### Calculated formation energy, density and mean nearest-neighbour distance for crystals that contain aluminium

The values of formation energy, density and mean nearest-neighbour distance shown here for 17 crystals that contain aluminium come from PBEsol calculations carried out in VASP.

| crystal | formation energy (eV/atom) | density (g/cm³) | mean nearest-neighbour distance (Å) |
|---|---|---|---|
| LaAlTe3 (I-4m2) | -0.82 | 5.0 | 2.837 |
| ZrHfAl6 (I4mm) | -0.46 | 5.3 | 2.813 |
| TiTaAl3Co (Amm2) | -0.31 | 7.0 | 2.666 |
| Al5GaSb6 (Pm) | -0.11 | 4.4 | 2.663 |
| La4Al12CuAgAu2 (I4mm) | -0.57 | 5.9 | 2.629 |
| TiTaAl3Co3 (P-4m2) | -0.26 | 7.6 | 2.609 |
| Ta2NbAl2W3 (C2) | -0.11 | 13.7 | 2.592 |
| Al3CuRu (I4mm) | -0.42 | 6.0 | 2.557 |
| Al3InNi4 (Im-3m) | -0.48 | 7.1 | 2.540 |
| AlGa3Ag4Te4Se4 (C2) | -0.33 | 5.8 | 2.530 |
| AlCuW (Imma) | -0.10 | 11.5 | 2.526 |
| AlCo4Mo (F-43m) | -0.11 | 8.7 | 2.421 |
| Hf3Ti3Al2C4 (P-3m1) | -0.82 | 7.9 | 2.286 |
| Al2BSbAs2 (Imm2) | -0.09 | 4.4 | 2.250 |
| AlAuO2 (P6_3/mmc) | -1.98 | 9.6 | 1.966 |
| Al5GaN6 (P-6m2) | -1.24 | 4.0 | 1.906 |
| AlGaAu6H12 (R-3m) | 0.41 | 8.1 | 1.839 |

Set against each other, the formation energy and the density of these crystals show no clear connection. The formation energy ranges from -1.98 eV/atom for AlAuO2 up to 0.41 eV/atom for AlGaAu6H12.